Films with (100) faces compared by electron affinity, surface energy, band gap and ionisation energy

This table contains calculated values of electron affinity, surface energy, band gap and ionisation energy for 7 films with (100) faces. All calculations were done in VASP 6.6.1 using PBEsol.

| crystal | crystal structure | film | electron affinity (eV) | surface energy (J/m²) | band gap (eV) | ionisation energy (eV) |
|---|---|---|---|---|---|---|
| Al2InP3(100) | Imm2 | 5.9 Å | 5.014 | 0.9 | 0.525 | 5.5 |
| MgZn4S5(100) | I-4 | 12.8 Å | 4.400 | 1.0 | 1.650 | 6.1 |
| LiTaO3(100) | Cmcm | 13.2 Å | 4.104 | 0.2 | 3.666 | 7.8 |
| Sc2InN3(100) | C2/m | 14.4 Å | 3.841 | 2.2 | 0.277 | 4.1 |
| La2AlGaO6(100) | I4/m | 8.1 Å | 2.967 | 1.2 | 3.202 | 6.2 |
| Si2CN4(100) | Aea2 | 8.3 Å | 2.948 | 1.3 | 3.602 | 6.5 |
| Sc4AlN5(100) | I4/m | 3.5 Å | 2.436 | 1.8 | 1.440 | 3.9 |

A higher ionisation energy usually goes together with a larger band gap in this table. The trend is broken by Al2InP3(100) and Sc4AlN5(100). With 5.5 eV, Al2InP3(100) has a higher ionisation energy than Sc4AlN5(100) with 3.9 eV, but the band gap of Al2InP3(100) (0.525 eV) is smaller than that of Sc4AlN5(100) (1.440 eV).

With 3.666 eV, LiTaO3(100) has the largest band gap in the table, while Sc2InN3(100) has the smallest, 0.277 eV. MgZn4S5(100) and La2AlGaO6(100) differ little in ionisation energy (6.1 eV against 6.2 eV) but clearly in band gap (1.650 eV against 3.202 eV).